### Calculated maximum atomic spin moments for crystals that contain hafnium

For 9 crystals that contain hafnium, maximum atomic spin moments were calculated with WC, using FLEUR MaX-R8.1. The table gives the results. The crystal structures were relaxed beforehand with r2SCAN. Mean atomic masses come from the formulas, not from the calculations.

| crystal | structure | mean atomic mass (u) | max. spin moment of an atom (μB) |
|---|---|---|---|
| HfV3Co4 | Im-3m | 71 | 1.1 |
| HfCrN2 | P-3m1 | 65 | 2.2 |
| Hf3CrN4 | P4/mmm | 80 | 2.5 |
| Hf3Ti3Cr2N8 | Immm | 56 | 2.4 |
| HfVO4 | R-3m | 49 | 1.0 |
| HfCo | CsCl type | 119 | 0.9 |
| Hf3VCo4 | Im-3m | 103 | 1.5 |
| HfVCo2 | P4/mmm | 87 | 1.1 |
| HfVO4 | P4/mmm | 49 | 1.0 |

Here the mean atomic mass varies without a clear connection to the maximum atomic spin moment. Split the table into the 3 crystals that contain chromium and the rest. The mean maximum atomic spin moment is 2.4 μB in the first group and 1.1 μB in the second.